Calculated band gaps of crystals of space group P1

For 13 crystals of space group P1, the band gaps were calculated in CP2K 2026.2 at the LDA level and are listed below. Structures used here had been relaxed beforehand with PBEsol. No calculation is behind the mean atomic mass. It is fixed by the formula. As a caveat, a calculation of this type cannot confirm that all of these crystals can be made. Some are known only on paper.

```
crystal	mean atomic mass (u)	band gap (eV)
Si2GeN4	26	3.817
SiGe2SnO8	35	3.310
SiGeSnO6	35	2.874
TiSi2GeN4O2	26	2.516
Al2GaInN4	37	1.727
GaAlAs2	62	0.829
Cd10Hg2Te10SeS	121	0.178
InCuSeS	72	0.000
In4Cu4TeSe3S4	75	0.000
In4Cu4Te3SeS4	81	0.000
ZnCu2SnTe3S	91	0.000
Ga2Ag2SeS3	66	0.000
Ge2BiSbTe5	124	0.000
```

Crystals with a higher mean atomic mass mostly have a smaller band gap, though not in every case. Against the tendency, Cd10Hg2Te10SeS shows a higher mean atomic mass than InCuSeS (121 u vs. 72 u), while its band gap is larger (0.178 eV vs. 0.000 eV).